For 9 crystals that contain indium, the table gives the volume per atom and formation energy as HSE06 calculations in the unnamed code yield them.

| crystal | volume per atom (Å³) | formation energy (eV/atom) |
|---|---|---|
| Ga3In2Sb5 (R3m) | 31.378 | -0.22 |
| GaInAg2TeSe3 (P1) | 28.080 | -0.52 |
| InSb (Pmna) | 27.994 | 0.10 |
| InCoAgSe3 (Cm) | 26.260 | -0.61 |
| InSe (rock salt) | 25.108 | -0.47 |
| In3Ag3TeSe5 (Cm) | 23.650 | -0.40 |
| In2Au2PdSb (R3m) | 22.654 | -0.21 |
| InAgSeS (P3m1) | 21.357 | -0.45 |
| Ti2In (P6_3/mmc) | 18.258 | -0.15 |

Of all entries, Ga3In2Sb5 shows the largest volume per atom (31.378 Å³), while Ti2In shows the smallest (18.258 Å³). Knowing the formation energy of a crystal here tells little about its volume per atom. The 3 crystals that contain antimony have a mean volume per atom of 27.342 Å³, the others one of 23.785 Å³.